Table of density, minimum optical phonon frequency and maximum zone-centre phonon frequency without LO shift for crystals of space group R3m

For each of 16 crystals of space group R3m, the table shows the density, minimum optical phonon frequency and maximum zone-centre phonon frequency without LO shift. These figures were computed with PET-MAD-S 1.6, using UPET 0.3.1.

```
crystal	density (g/cm³)	min. optical phonon at Γ (cm⁻¹)	max. phonon at Γ, no LO shift (cm⁻¹)
AlGa4N5	5.58	92	786.1
NaAgBrF	4.94	59	201.7
Al2InBSb4	4.97	32	534.2
SrCu4TeC	6.90	-166	551.5
Si3C	2.74	164	768.0
Hf2Si3Ge4C	6.93	-34	740.6
YScGa2N4	6.15	-117	675.2
Y4GaN5	4.86	48	683.6
Tl3SbTe3	7.12	20	153.9
In7P3N4	5.80	31	563.5
HfSi4GeN8	6.01	128	934.3
Al6GaAs7	3.92	38	386.8
Cs2GaTlBr3F3	4.95	-66	271.7
CoPdSeO	7.83	97	584.4
Mg2AsF	3.22	-155	416.2
GaCuPCl	4.10	44	397.7
```

Among these crystals, CoPdSeO has the highest density (7.83 g/cm³) and Si3C the lowest density (2.74 g/cm³). No clear trend links the densities to the minimum optical phonon frequencies in these data. A negative frequency in this table stands for an imaginary one. It means the structure is not stable in this form. These results say nothing about whether each crystal can actually be made. Some are known only from calculations.